**Mean nearest-neighbour distances for a set of crystals of three elements**

Calculations with PBEsol, performed in VASP, provide the mean nearest-neighbour distances of the 19 crystals of three elements gathered in the following table. The column for mean atomic mass is derived from the chemical formula rather than from the calculations.

| crystal | structure | mean nearest-neighbour distance (Å) | mean atomic mass (u) |
|---|---|---|---|
| Cs2SnI6 | Fm-3m | 3.1421 | 127.33 |
| CsCuI3 | C222_1 | 2.8473 | 115.43 |
| CdAg5Sn2 | Pmm2 | 2.9262 | 111.15 |
| Cd3TeSe2 | P3m1 | 2.6626 | 103.80 |
| CaIn2Sn | P4/mmm | 3.2489 | 97.11 |
| ZrTaC | P3m1 | 2.2159 | 94.73 |
| Nb4Ge3C | P-43m | 2.2152 | 75.19 |
| Nb2MnCo3 | P6_3/mmc | 2.4775 | 69.59 |
| CrNiAs | Pmm2 | 2.3545 | 61.87 |
| HfGeO3 | I4/m | 1.9127 | 59.82 |
| GeSn2N4 | I-42d | 1.9244 | 52.30 |
| LiCoAs | P4/nmm | 2.4309 | 46.93 |
| Zn3CuO4 | Cm | 1.9557 | 40.46 |
| TiAl6Mo | C2/m | 2.6754 | 38.21 |
| Y2Al3N5 | I4/mmm | 1.9909 | 32.88 |
| YScB4 | Immm | 2.0960 | 29.52 |
| Na6S5O | P31m | 2.2668 | 26.19 |
| Mg2InB6 | P6/mmm | 2.0359 | 25.37 |
| SnC5N8 | I-4 | 1.3887 | 20.77 |

On the whole, the mean atomic mass is higher where the mean nearest-neighbour distance is larger, although the trend is not strict. An example of an exception is provided by TiAl6Mo and Nb4Ge3C. The mean nearest-neighbour distance is larger for TiAl6Mo (2.6754 Å) than for Nb4Ge3C (2.2152 Å), but the mean atomic mass is lower for TiAl6Mo, at 38.21 u against 75.19 u. The comparison of Na6S5O with HfGeO3 gives a further case of this kind. With a mean nearest-neighbour distance of 2.2668 Å, Na6S5O lies above HfGeO3 at 1.9127 Å, and still its mean atomic mass (26.19 u) is lower than that of HfGeO3 (59.82 u). Of all entries, CaIn2Sn shows the largest mean nearest-neighbour distance and SnC5N8 the smallest. The crystals Cd3TeSe2 and TiAl6Mo have nearly the same mean nearest-neighbour distance, 2.6626 Å and 2.6754 Å, yet their mean atomic masses differ clearly, at 103.80 u and 38.21 u.